The table holds calculated band gaps. It covers 11 crystals of space group R-3. The method is revTPSS, and the program is VASP. The input structures had been relaxed with PBE. The mean atomic mass is not a result of the calculations. It follows from the formula.

| crystal | band gap (eV) | mean atomic mass (u) |
|---|---|---|
| TiFeO3 | 0.0 | 30.3 |
| PdPt3Sb8 | 0.0 | 138.8 |
| Li2PtOsO6 | 0.0 | 49.5 |
| Sn | 0.0 | 118.7 |
| Li2IrReO6 | 0.2 | 48.8 |
| InFeO3 | 1.1 | 43.7 |
| GaFeO3 | 1.1 | 34.7 |
| La2TiPbO6 | 2.2 | 62.9 |
| La2HfPbO6 | 2.6 | 76.0 |
| La3LuO6 | 3.9 | 68.8 |
| AlGaF6 | 6.0 | 26.3 |

No clear trend links mean atomic mass and band gap in these data. The mean band gap is 2.9 eV for the 3 crystals that contain lanthanum. For the remaining crystals it is 1.1 eV.